**Results for the surface energy and work function of films that contain silver**

We calculated the surface energy and work function of 14 films that contain silver with PBE, using GPAW, and collected the results in the table below.

```
crystal	crystal structure	film	surface energy (J/m²)	work function (eV)
InAgSn(010)	Cm	6.4 Å	0.439	4.1
AgAu(10-10)	R-3m	4.2 Å	0.790	4.8
InAg(11-20)	WC type	4.9 Å	0.545	4.3
CaAg(001)	Cmcm	4.7 Å	0.632	3.2
AgSnTeSe(11-20)	R3m	6.3 Å	0.318	4.6
Zn3CuAg(11-20)	P3m1	6.4 Å	0.810	4.2
ZrZnAgC2(100)	I-4m2	6.1 Å	0.769	3.6
Ca2Ag7(001)	Cmcm	14.3 Å	0.735	3.9
Ag3Au(0001)	P6_3/mmc	4.8 Å	0.703	4.6
LiAg(001)	I4_1/amd	4.5 Å	0.703	3.3
SrAg2(110)	Imma	10.3 Å	0.697	3.2
CuAgSn(001)	I4/mmm	6.4 Å	0.391	4.0
CoAg(11-20)	R-3m	8.1 Å	1.060	4.2
Cs2AgF4(001)	I4/mmm	22.2 Å	0.062	4.2
```

The values gave no indication of a clear link between the work function and the surface energy.